# Computed values of minimum direct gap, minimum optical phonon frequency and maximum zone-centre phonon frequency without LO shift for crystals that contain phosphorus

The following values of minimum direct gap, minimum optical phonon frequency and maximum zone-centre phonon frequency without LO shift were obtained from SOGGA11 calculations in VASP for 6 crystals that contain phosphorus.

\begin{tabular}{lrrr}
\hline
crystal & minimum direct gap (eV) & min. optical phonon at Γ (cm⁻¹) & max. phonon at Γ, no LO shift (cm⁻¹) \\
\hline
B3PN2 (Imm2) & 0.302 & 346.69 & 995 \\
Ca2AuP (Heusler) & 0.372 & 71.63 & 195 \\
Sr2AuP (Heusler) & 0.916 & 64.18 & 128 \\
Ba2AuP (Heusler) & 0.924 & 49.28 & 110 \\
BP (wurtzite) & 2.824 & 200.64 & 800 \\
CaAlPO (P6\_3mc) & 2.965 & 87.61 & 785 \\
\hline
\end{tabular}

Knowing the minimum direct gap of a crystal in this table gives no clear indication of its minimum optical phonon frequency.